Screening results: volume per atom, density, formation energy and minimum direct gap for crystals of four elements

We ran LDA calculations in CP2K for 6 crystals of four elements. The table gives the resulting volume per atom, density, formation energy and minimum direct gap for each of them.

| crystal | volume per atom (Å³) | density (g/cm³) | formation energy (eV/atom) | minimum direct gap (eV) |
|---|---|---|---|---|
| Si2GeSnO8 (P-4m2) | 19.8 | 2.622 | -2.22 | 3.7 |
| Na2MgC2O6 (R-3) | 10.0 | 2.868 | -2.09 | 4.7 |
| MgCdGe2P4 (I-4) | 21.5 | 3.919 | -0.19 | 1.4 |
| GaIn2AsP2 (I-4m2) | 23.9 | 5.048 | -0.25 | 0.3 |
| ScGeSb3Te7 (P3m1) | 29.7 | 6.404 | -0.35 | 0.3 |
| InBiTeSe2 (R3m) | 27.7 | 7.305 | -0.33 | 0.4 |

- ScGeSb3Te7 stands out with the largest volume per atom in the table (29.7 Å³), and Na2MgC2O6 has the smallest volume per atom (10.0 Å³).
- Sorting the table by volume per atom shows that the minimum direct gap mostly goes the other way, so a larger volume per atom tends to go with a smaller minimum direct gap.
- An exception to this trend shows up with InBiTeSe2 and GaIn2AsP2. Although InBiTeSe2 has the larger volume per atom of the two (27.7 Å³ against 23.9 Å³), its minimum direct gap is larger, at 0.4 eV against 0.3 eV.